The table lists the ionisation energy and surface energy of 9 films that contain cadmium, calculated with PBE in VASP.

```
crystal             crystal structure   film  ionisation energy (eV)  surface energy (J/m²)
Zn3Cd2Te2S3(11-20)                R3m  6.3 Å                    5.51                  0.184
Cd3HgSe2S2(010)                    Cm  4.3 Å                    5.91                  0.185
CdSiAs2(11-20)                    R3m  8.3 Å                    4.87                  0.202
ZnCd2SeS2(010)                   Imm2  4.1 Å                    5.56                  0.256
Mg4CdSe5(11-20)                   R3m  4.3 Å                    6.25                  0.336
Mg2ZnCdS4(11-20)                 P3m1  8.1 Å                    6.29                  0.416
Cd2SnO4(010)                     Pbam  5.1 Å                    5.62                  0.785
Y2ZrCdO6(001)                  P2_1/c  8.6 Å                    5.39                  1.155
MgZnCdO3(11-20)                  P3m1  7.8 Å                    5.76                  1.204
```

The values of surface energy span from 1.204 J/m² for MgZnCdO3(11-20) down to 0.184 J/m² for Zn3Cd2Te2S3(11-20). The ionisation energy and the surface energy appear unrelated across these crystals. For the 3 crystals that contain oxygen, the mean surface energy is 1.048 J/m², against 0.263 J/m² for the rest.